For this exercise we took 14 crystals that contain oxygen and calculated their longitudinal speed of sound, transverse speed of sound and Young's modulus with PBE+D3(BJ), using VASP 6.6.1. The results are in the table. Note for beginners: the mean atomic mass was obtained from the chemical formula alone, not from the calculations.

```
crystal           longitudinal speed of sound (km/s)  mean atomic mass (u)  transverse speed of sound (km/s)  Young's modulus (GPa)
GeO2 (P4_2/mnm)                                 7.97                  34.9                               4.6                 316.97
Li2MgO2 (P-3m1)                                 9.30                  14.0                               5.8                 220.86
SrMg3O4 (Pm-3m)                                 7.96                  28.1                               4.8                 219.44
SrMgO2 (P4/mmm)                                 6.97                  36.0                               4.1                 180.39
Sr3MgO4 (Pm-3m)                                 6.29                  43.9                               3.7                 158.76
SrO (rock salt)                                 5.80                  51.8                               3.4                 145.11
CdO (rock salt)                                 5.00                  64.2                               2.5                 129.08
YAlO3 (P3m1)                                    5.74                  32.8                               3.0                 105.43
Mg3CdO4 (P-43m)                                 6.42                  31.2                               3.0                  99.40
SiO2 (P3_221)                                   5.91                  20.0                               4.0                  90.13
ZnO (P4_2/mnm)                                  5.58                  40.7                               2.4                  86.53
YBiS2O (P4/nmm)                                 4.38                  75.6                               2.3                  83.71
CuSnO2 (I4mm)                                   4.55                  53.6                               2.0                  62.04
ZnCd2SnO4 (Amm2)                                4.11                  59.1                               1.8                  61.88
```

Of all the crystals, GeO2 had the highest Young's modulus (316.97 GPa), while ZnCd2SnO4 had the lowest (61.88 GPa). When we sorted the crystals by Young's modulus, the transverse speed of sound mostly rose along with it: where the Young's modulus was higher, the transverse speed of sound was usually higher too. Not all crystals followed this. Compared with SiO2, CdO had a higher Young's modulus, 129.08 GPa against 90.13 GPa, and still a lower transverse speed of sound, 2.5 km/s against 4.0 km/s.